Net spin moments per atom calculated for crystals that contain chromium

Using FLEUR MaX-R8.1, the net spin moments per atom of the 15 crystals that contain chromium collected in this table were computed with PBEsol. The geometries used here come from an earlier relaxation with PBE. The mean atomic mass is not a calculated result but follows directly from the chemical formula.

```
crystal,structure,mean atomic mass (u),net moment per atom (μB)
MgCrO3,cubic perovskite,24.86,0.388
TiVCrN3,P3m1,32.14,0.391
Ti6CrSiC4,P-6m2,34.61,0.177
ZrCr3N4,Cmmm,37.91,0.994
Cr2FeS4,spinel,41.15,1.397
TiCr2Mo3N6,P-31m,43.65,0.153
CrFe,CsCl type,53.92,0.925
CrBrCl,P4/nmm,55.78,1.333
TaNb4CrN6,P3m1,57.38,0.043
Hf2TiCrN4,P2/m,64.11,0.132
TiCr2Ge6,C222,65.29,0.218
Hf2CrN3,I4/mmm,75.17,0.431
Hf2CrN3,P-3m1,75.17,0.319
BaCrSb2,I4/mmm,108.21,0.989
Eu2MnCrBi4,Imm2,155.85,0.037
```

For these entries, knowing the net spin moment per atom does not allow the mean atomic mass to be judged in any clear way. The crystals ZrCr3N4 and BaCrSb2 have almost the same net spin moment per atom, 0.994 μB and 0.989 μB, but clearly different values of mean atomic mass, 37.91 u and 108.21 u. A mean net spin moment per atom of 0.214 μB is found for the 5 entries that contain titanium, while the remaining entries give 0.686 μB. With 1.397 μB, Cr2FeS4 shows the largest net spin moment per atom in the table, while the smallest net spin moment per atom, 0.037 μB, belongs to Eu2MnCrBi4.